This table gathers calculated density, effective hole mass, effective electron mass and lattice parameter b for 8 crystals of space group Ama2. The calculations were done in VASP with PBEsol.

| crystal | density (g/cm³) | hole mass (mₑ) | electron mass (mₑ) | b (Å) |
|---|---|---|---|---|
| MgAg2GeS4 | 4.20 | 0.361 | 0.155 | 7.9713 |
| Mg2SiSnN4 | 4.27 | 1.129 | 0.204 | 6.6825 |
| Al2Ga2SbAs2P | 4.37 | 0.170 | 0.144 | 8.1123 |
| ZnCu2GeS4 | 4.41 | 0.267 | 0.108 | 7.4246 |
| MgZnSnSe4 | 4.71 | 0.371 | 0.152 | 8.1469 |
| Al2CdTe2Se2 | 4.79 | 0.284 | 0.210 | 8.5814 |
| Ga2HgS4 | 4.97 | 0.394 | 0.205 | 7.7175 |
| Lu2ScTaO7 | 8.53 | 1.681 | 1.138 | 10.1587 |

As a rule of thumb for this table, the effective electron mass is larger in crystals whose effective hole mass is larger. Not every pair fits. Mg2SiSnN4 has an effective hole mass of 1.129 mₑ and Al2CdTe2Se2 one of 0.284 mₑ, so the effective hole mass of Mg2SiSnN4 is larger, but the effective electron mass of Mg2SiSnN4 is smaller: 0.204 mₑ, compared with 0.210 mₑ for Al2CdTe2Se2. The effective hole mass spans from 0.170 mₑ for Al2Ga2SbAs2P to 1.681 mₑ for Lu2ScTaO7.